Computed lattice parameter a, minimum direct gap and density for a set of crystals of space group R-3m that contain sulfur

This table collects the lattice parameter a, minimum direct gap and density of 17 crystals of space group R-3m that contain sulfur. The values come from PBE calculations carried out in SIESTA. The column of mean atomic mass derives from composition alone.

| crystal | a (Å) | mean atomic mass (u) | minimum direct gap (eV) | density (g/cm³) |
|---|---|---|---|---|
| SnPb6S7 | 4.2494 | 113.3 | 0.405 | 6.933 |
| BaHgS2 | 4.9022 | 100.5 | 2.738 | 4.206 |
| KLuS2 | 3.9726 | 69.5 | 3.112 | 4.609 |
| CdSnS2 | 4.0497 | 73.8 | 0.775 | 5.287 |
| AgBiS2 | 4.0746 | 95.2 | 1.149 | 6.990 |
| NaBiS2 | 4.0894 | 74.0 | 1.612 | 4.976 |
| CsLaS2 | 4.3660 | 84.0 | 2.635 | 4.201 |
| NaLuS2 | 3.9034 | 65.5 | 3.188 | 4.931 |
| Mg2SeS | 3.8273 | 39.9 | 2.562 | 3.346 |
| Sr2SO | 3.9697 | 55.8 | 2.915 | 4.124 |
| YTlS2 | 4.0390 | 89.4 | 2.556 | 5.579 |
| Mn2SO | 3.4017 | 39.5 | 1.244 | 4.805 |
| NaYS2 | 3.9853 | 44.0 | 3.058 | 3.172 |
| Pb2SeS | 4.3473 | 131.4 | 0.584 | 7.505 |
| KYS2 | 4.0486 | 48.0 | 2.986 | 3.060 |
| InTlS2 | 3.9451 | 95.8 | 0.996 | 6.299 |
| KBiS2 | 4.1740 | 78.0 | 1.746 | 4.618 |

No crystal in the table exceeds the minimum direct gap of NaLuS2, which is 3.188 eV. None falls below that of SnPb6S7, which is 0.405 eV. Crystals with a higher density tend to have a smaller minimum direct gap. NaLuS2 and Mg2SeS depart from this. NaLuS2 has the higher density (4.931 g/cm³ against 3.346 g/cm³), yet its minimum direct gap is larger (3.188 eV against 2.562 eV). With almost equal densities, 4.976 g/cm³ for NaBiS2 and 4.931 g/cm³ for NaLuS2, the two crystals still differ markedly in minimum direct gap: 1.612 eV against 3.188 eV.